**Survey of band gap on the k-point mesh and net spin moment per atom in crystals of space group Pm**

Using VASP with r2SCAN, we computed the band gap on the k-point mesh and net spin moment per atom for a set of 12 crystals of space group Pm, listed in the table that follows. The crystal structures were relaxed beforehand with PBE+U. A gap below 0.1 eV counts as zero. Unlike the other columns, the mean atomic mass is taken straight from the formula.

| crystal | gap on the k-point mesh (eV) | net moment per atom (μB) | mean atomic mass (u) |
|---|---|---|---|
| NaLiV4O10 | 0.54 | 0.125 | 24.61 |
| TiMn3P4O16 | 0.00 | 0.542 | 24.69 |
| Mn3CrP4O16 | 0.00 | 0.625 | 24.86 |
| Fe3NiP4O16 | 0.00 | 0.165 | 25.25 |
| Na3LiMn8O16 | 0.38 | 1.000 | 27.55 |
| Ca5Fe4NO13 | 0.00 | 0.027 | 28.08 |
| V3NiAg2O10 | 0.00 | 0.134 | 36.70 |
| V7FeAg4O16 | 0.00 | 0.536 | 39.28 |
| NaFe4Ag3F12 | 0.00 | 0.000 | 39.90 |
| Lu3YFe4O12 | 1.73 | 0.000 | 51.46 |
| LaFe4Bi3O12 | 1.70 | 0.000 | 59.06 |
| Ca2Mn2Bi6O13 | 1.65 | 0.000 | 71.82 |

On the whole, the net spin moment per atom and the mean atomic mass run against each other: where the net spin moment per atom is larger, the mean atomic mass tends to be lower. An exception to this trend shows up with Na3LiMn8O16 and NaLiV4O10. Although Na3LiMn8O16 has the larger net spin moment per atom of the two (1.000 μB against 0.125 μB), its mean atomic mass is higher, at 27.55 u against 24.61 u. Averaged over the 4 crystals that contain manganese, the net spin moment per atom is 0.542 μB. For the others it is 0.123 μB.